For this exercise I calculated the lattice parameter c, volume per atom and minimum direct gap of 6 crystals of space group P4/nbm with PBE, running VASP, and collected the results in the table below.

| crystal | c (Å) | volume per atom (Å³) | minimum direct gap (eV) |
|---|---|---|---|
| ZrHfSe4 | 6.508 | 24.08 | 0.377 |
| ZrHfS4 | 6.182 | 20.62 | 0.834 |
| ZrTiS4 | 5.999 | 19.81 | 0.308 |
| ZrHfO4 | 5.105 | 11.21 | 3.895 |
| ZrTiO4 | 4.912 | 10.77 | 2.926 |
| ZrGeO4 | 4.746 | 10.60 | 3.532 |

I see a tendency for minimum direct gap and lattice parameter c to move in opposite directions, with some exceptions. There are exceptions, such as ZrHfSe4 and ZrTiS4: ZrHfSe4 has the larger minimum direct gap (0.377 eV against 0.308 eV), yet its lattice parameter c is larger (6.508 Å against 5.999 Å).

Along ZrHfO4 3.895 eV, ZrHfS4 0.834 eV, ZrHfSe4 0.377 eV only one element is replaced, each time by the next one down the same group, and the minimum direct gap goes down every time. No crystal in the table has a minimum direct gap above that of ZrHfO4 (3.895 eV) or below that of ZrTiS4 (0.308 eV).